**Computed energy above the bulk and layer spacing for sheets that contain nitrogen**

The following table summarizes the energy above the bulk and layer spacing of 12 sheets that contain nitrogen, as calculated with SIESTA 5.4.2 at the LDA level.

| crystal | form | energy above the bulk (J/m²) | layer spacing (Å) |
|---|---|---|---|
| HfBrN | 2 layers | 0.16 | 9.6552 |
| HfIN | 2 layers | 0.16 | 10.3182 |
| Zr2BrN2Cl | 3 layers | 0.16 | 9.3039 |
| Hf2BrN2Cl | 3 layers | 0.21 | 9.2428 |
| ZrIN | 2 layers | 0.22 | 9.1584 |
| ZrBrN | 2 layers | 0.23 | 8.3861 |
| Ti2BrN2Cl | 2 layers | 0.23 | 9.0411 |
| BN | 5 layers | 0.26 | 3.1100 |
| ScNbBr2N2 | 2 layers | 0.30 | 8.2321 |
| NbWN2Cl2 | 2 layers | 0.44 | 5.4380 |
| NbWI2N2 | 2 layers | 0.48 | 5.8932 |
| MoBiN3 | 2 layers | 3.23 | 4.8020 |

Crystals with a larger layer spacing tend to have a lower energy above the bulk. This tendency does not hold for NbWI2N2 and BN. Although NbWI2N2 has the larger layer spacing of the two (5.8932 Å against 3.1100 Å), its energy above the bulk, 0.48 J/m², is higher than that of BN, 0.26 J/m².